**Table of Young's modulus, bulk modulus and volume per atom for crystals that contain tantalum**

The table below lists the Young's modulus, bulk modulus and volume per atom of 10 crystals that contain tantalum, calculated with MACE-MPA-0+D3(BJ) in MACE.

| crystal | structure | Young's modulus (GPa) | bulk modulus (GPa) | volume per atom (Å³) |
|---|---|---|---|---|
| TaNbCl8 | C2 | 21 | 14.14 | 24.917 |
| TaNb3Sb4 | Fdd2 | 193 | 167.46 | 20.848 |
| MgTaVO6 | Amm2 | 50 | 62.68 | 16.210 |
| TaNb3N4O4 | Cm | 149 | 194.96 | 13.859 |
| LaYTaNbO8 | C2 | 161 | 138.79 | 13.176 |
| RbLiTa2O6 | Fm-3m | 288 | 190.10 | 12.777 |
| Na2TaNbO6 | Fm-3m | 257 | 188.16 | 12.569 |
| LiTa2AgO6 | Cmmm | 234 | 166.08 | 11.960 |
| Li2TaSbO6 | R3 | 101 | 81.78 | 11.183 |
| TaNbB2O8 | I-4m2 | 357 | 254.61 | 8.991 |

The Young's modulus mostly rises along with the bulk modulus. It does not hold for TaNb3N4O4 and LiTa2AgO6. Here the crystal with the higher bulk modulus, TaNb3N4O4 (194.96 GPa against 166.08 GPa), is also the one whose Young's modulus is lower (149 GPa against 234 GPa).